The substitution energy and change in volume per atom of lithium-doped crystals

For 16 lithium-doped crystals, the substitution energy and change in volume per atom were calculated with PBE, using the unnamed code. The results are collected in the table that follows.

\begin{tabular}{lrrrr}
\hline
crystal & crystal structure & defect & substitution energy (eV) & change in volume (\%) \\
\hline
CuAsS & Pnma & Li-doped, cell of 24 atoms & -1.496 & 1.120 \\
Ge3SnC4 & Pm & Li-doped, cell of 32 atoms & 0.538 & 0.729 \\
GaNi & CsCl type & Li-doped, cell of 32 atoms & 0.118 & 0.551 \\
Mg2AgPd & P4/mmm & Li-doped, cell of 32 atoms & 0.178 & 0.146 \\
ZnAg6Si & Pmm2 & Li-doped, cell of 32 atoms & -0.801 & 0.072 \\
Mn2GaTlCo4 & R-3m & Li-doped, cell of 32 atoms & 0.567 & 0.014 \\
Mn3PdTe4 & C2/m & Li-doped, cell of 32 atoms & -1.400 & -0.046 \\
LuAl7Au3 & R-3c & Li-doped, cell of 44 atoms & 1.801 & -0.232 \\
Al3Ga2 & C2/m & Li-doped, cell of 40 atoms & -0.584 & -0.450 \\
AgSe & zinc blende & Li-doped, cell of 32 atoms & -1.310 & -0.545 \\
Cu3AuSn4 & C2/m & Li-doped, cell of 32 atoms & 0.178 & -0.769 \\
Zn7CdS8 & P3m1 & Li-doped, cell of 64 atoms & -0.234 & -1.050 \\
Cu5Au2Pd & P4/mmm & Li-doped, cell of 32 atoms & -0.316 & -1.088 \\
AuIrMo6 & Pm-3 & Li-doped, cell of 32 atoms & 0.189 & -1.264 \\
Mg3ZnHg2S6 & P3m1 & Li-doped, cell of 36 atoms & -1.062 & -1.767 \\
ZnHg2Te3 & C2 & Li-doped, cell of 24 atoms & -0.767 & -3.970 \\
\hline
\end{tabular}

- The largest change in volume per atom in the table belongs to Li-doped CuAsS (1.120 %), the smallest to Li-doped ZnHg2Te3 (-3.970 %).
- Knowing the change in volume per atom of one of these crystals says little about its substitution energy.
- Averaged over the 4 crystals that contain zinc, the change in volume per atom is -1.679 %. For the remainder, the average is -0.153 %.

The defects considered here are neutral, and their energies refer to atoms exchanged with the pure elements.